## Crystals of four elements and their density and density of states near the Fermi level

The table holds 13 crystals of four elements. It lists their density and density of states near the Fermi level. VASP 6.6.1 was used to compute these with PBE+D3(BJ). Mean atomic mass is taken from the formula. It is not part of the computed results.

| crystal | density (g/cm³) | mean atomic mass (u) | DOS within 0.2 eV of the Fermi level (states/eV per atom) |
|---|---|---|---|
| GaCuSeS (P-6m2) | 5.0 | 61.08 | 0.2 |
| ZrTiTe2N (R3m) | 7.0 | 81.66 | 0.4 |
| AlPd3Bi2Cl2 (I-4m2) | 8.0 | 104.39 | 0.3 |
| ScNbSe2S2 (C2/m) | 4.5 | 59.99 | 0.2 |
| ScVAs2I2 (Cm) | 5.1 | 83.26 | 0.3 |
| Ni2Ir3Si3Ge2 (Cmmm) | 11.2 | 92.36 | 0.3 |
| Cd2BiPTe6 (P31m) | 6.9 | 123.04 | 0.5 |
| ZrHfTiTe6 (P3m1) | 7.3 | 120.35 | 0.4 |
| LiNbNCl (P-6m2) | 4.9 | 37.33 | 0.5 |
| VPtSe2S2 (C2/m) | 6.9 | 78.01 | 0.4 |
| TaNbSe2S2 (C2/m) | 6.7 | 82.65 | 0.5 |
| VBiP2Br2 (P-6m2) | 5.6 | 80.28 | 0.5 |
| HfSnPbC (Pmm2) | 9.3 | 129.10 | 0.5 |

The mean atomic mass mostly grows with the density. A few crystals may break this pattern. VPtSe2S2 and ScVAs2I2 go against this tendency. VPtSe2S2 has the higher density, 6.9 g/cm³ against 5.1 g/cm³. Yet its mean atomic mass is lower, 78.01 u against 83.26 u. The volume per atom of ScVAs2I2 is 27.262 Å³. For VPtSe2S2 it is 18.789 Å³. Density equals mean atomic mass divided by volume per atom. The larger volume outweighs the heavier atoms of ScVAs2I2. This is why ScVAs2I2 is less dense than VPtSe2S2. Ni2Ir3Si3Ge2 and Cd2BiPTe6 are also an exception. Ni2Ir3Si3Ge2 has the higher density, with 11.2 g/cm³ against 6.9 g/cm³. Yet its mean atomic mass is lower, with 92.36 u against 123.04 u. The heavier atoms of Cd2BiPTe6 would raise its density. The larger volume per atom lowers it more. That volume is 29.586 Å³, compared with 13.741 Å³ for Ni2Ir3Si3Ge2. Since density is mean atomic mass over volume per atom, Cd2BiPTe6 ends up less dense than Ni2Ir3Si3Ge2. A similar density does not mean a similar mean atomic mass. ZrTiTe2N and Cd2BiPTe6 show this. Their densities are 7.0 g/cm³ and 6.9 g/cm³, their mean atomic masses 81.66 u and 123.04 u.